### Mean nearest-neighbour distance and minimum direct gap of sheets that contain selenium

Using SIESTA, the mean nearest-neighbour distance and minimum direct gap were calculated at the vdW-DF-cx level for 11 sheets that contain selenium, and the values are summarised in the following table.

```
crystal                     form  mean nearest-neighbour distance (Å)  minimum direct gap (eV)
Bi2TeSe2    parallel, Se over Te                                2.970                     0.75
GeSb2Te3Se          single layer                                2.944                     0.76
InSbTe2Se           single layer                                2.924                     0.94
ScSbTe2Se           single layer                                2.864                     1.22
InSe                single layer                                2.675                     1.76
MoTeSe                  3 layers                                2.624                     1.24
GaInSe2             single layer                                2.591                     1.72
PtSnSe3S            single layer                                2.519                     1.24
Ge2SeS              single layer                                2.499                     1.32
GaSe        parallel, Se over Se                                2.478                     1.77
WSeS                single layer                                2.468                     1.83
```

A larger minimum direct gap is, on the whole, accompanied by a smaller mean nearest-neighbour distance. InSe and PtSnSe3S depart from this pattern: with 1.76 eV against 1.24 eV, InSe has the larger minimum direct gap, yet its mean nearest-neighbour distance of 2.675 Å is larger than the 2.519 Å found for PtSnSe3S. The largest mean nearest-neighbour distance in the table is that of Bi2TeSe2 (2.970 Å), and the smallest is that of WSeS (2.468 Å).